I used VASP 6.6.1 with PBEsol to calculate the density of states near the Fermi level, Fermi velocity, minimum optical phonon frequency and density of the 10 crystals that contain tantalum in this table.

```
crystal,structure,DOS within 0.2 eV of the Fermi level (states/eV per atom),mean Fermi velocity (×10⁵ m/s),min. optical phonon at Γ (cm⁻¹),density (g/cm³)
Ta2AlRu,I4/mmm,1.0,4.1,87.7,12.900
TaNi3,I4/mmm,0.4,4.4,164.0,12.456
TiTa2,P-3m1,1.6,3.1,86.6,13.140
TiTaMo2,Heusler,1.2,5.1,188.8,11.025
TiTaMo2,P4/mmm,1.2,4.6,121.3,11.021
TaCo2Rh,P4/mmm,0.8,3.1,138.2,13.343
TaCo2Ir,P4/mmm,0.8,3.1,127.4,16.061
TaMoN2,P-3m1,0.4,6.2,171.4,12.396
TaMo3,Cu3Au type,1.5,3.5,104.2,12.011
TiTaNb2,P4mm,1.6,4.0,94.2,10.004
```

On the whole, the minimum optical phonon frequency is lower where the density of states near the Fermi level is higher. I note TiTaMo2 (Heusler) against TaCo2Rh as an exception: the density of states near the Fermi level is 1.2 states/eV per atom vs. 0.8 states/eV per atom, so the density of states near the Fermi level of TiTaMo2 (Heusler) is higher, while its minimum optical phonon frequency, 188.8 cm⁻¹, is higher than the 138.2 cm⁻¹ I get for TaCo2Rh. TiTaMo2 (Heusler) has the highest minimum optical phonon frequency in the table, 188.8 cm⁻¹, and TiTa2 has the lowest minimum optical phonon frequency, 86.6 cm⁻¹.